The table below lists the volume per atom and density of 10 crystals that contain copper, calculated with PBEsol+U in VASP. The mean atomic mass requires no calculation of the kind reported here, since it is fixed by the chemical formula.

| crystal | volume per atom (Å³) | mean atomic mass (u) | density (g/cm³) |
|---|---|---|---|
| AlGaCu2O4 (C2/m) | 10.37 | 36.0 | 5.762 |
| Cu2SiO4 (I-42m) | 11.34 | 31.3 | 4.586 |
| YCuO2 (P6_3/mmc) | 14.95 | 46.1 | 5.120 |
| Mg3Cu2O5 (I4/mmm) | 9.15 | 28.0 | 5.083 |
| LaCu2BiSe2O2 (P4mm) | 17.16 | 83.1 | 8.041 |
| MgZnAlCuTe4 (I-4) | 28.60 | 86.3 | 5.012 |
| InCuO2 (P6_3/mmc) | 13.62 | 52.6 | 6.410 |
| CuScO2 (R-3m) | 12.55 | 35.1 | 4.646 |
| VCu3Se4 (P-43m) | 21.47 | 69.7 | 5.389 |
| CeCu2BiSe2O2 (P4mm) | 16.77 | 83.3 | 8.246 |

Crystals with a higher mean atomic mass tend to have a larger volume per atom as well, although the trend is not without exceptions. CeCu2BiSe2O2 and VCu3Se4 go against this tendency. CeCu2BiSe2O2 has the higher mean atomic mass of the two (83.3 u against 69.7 u). Yet its volume per atom is smaller: 16.77 Å³ against 21.47 Å³. The volume per atom ranges from 9.15 Å³ for Mg3Cu2O5 to 28.60 Å³ for MgZnAlCuTe4.